For 10 crystals of space group R3m I ran PBEsol calculations in GPAW 26.7.0 to get the band gaps. The values are in the table. Before these runs, the structures were relaxed with PBE+D3(BJ). Unlike the other columns, the mean atomic mass is not computed but read off the formula.

```
crystal    mean atomic mass (u)  band gap (eV)
BiSbTeSe2                 123.3          0.274
BiSbSe3                   113.5          0.000
TaSe2                     113.0          0.000
ScSbTe2S                   90.8          0.000
GaInSe2                    85.6          0.249
BiSbS3                     85.4          0.289
LuAgPF                     83.2          0.367
LuAgNF                     79.0          0.400
Al2SeS                     41.2          1.163
AlGaO3                     28.9          1.905
```

I split the table: the 4 crystals that contain antimony average 0.141 eV in band gap, the remaining ones 0.681 eV. The mean atomic mass and the band gap tend to move in opposite directions in this table, although a few rows break the pattern. I note BiSbTeSe2 as an exception. Against ScSbTe2S, it has the higher mean atomic mass (123.3 u against 90.8 u), while its band gap is larger (0.274 eV against 0.000 eV).